## Table of density and lattice parameter a for crystals of space group Pm-3n

I calculated density and lattice parameter a for 6 crystals of space group Pm-3n with revPBE, using SIESTA. The results are collected in the table below. I derived the mean atomic mass from each formula. It is not a calculated result.

| crystal | density (g/cm³) | a (Å) | mean atomic mass (u) |
|---|---|---|---|
| RuW3 | 17.0 | 5.031 | 163.1 |
| TcW3 | 16.7 | 5.053 | 162.1 |
| ReW3 | 18.9 | 5.061 | 184.4 |
| W3Mo | 16.3 | 5.093 | 161.9 |
| Nb3Sb | 8.8 | 5.332 | 100.1 |
| Nb3Sn | 8.6 | 5.355 | 99.4 |

Of all the crystals, Nb3Sn has the largest lattice parameter a, at 5.355 Å, and RuW3 has the smallest, at 5.031 Å. Crystals with a larger lattice parameter a mostly have a lower mean atomic mass. This does not hold for ReW3 and RuW3. Although ReW3 has the larger lattice parameter a (5.061 Å against 5.031 Å), its mean atomic mass of 184.4 u is higher than that of RuW3, 163.1 u.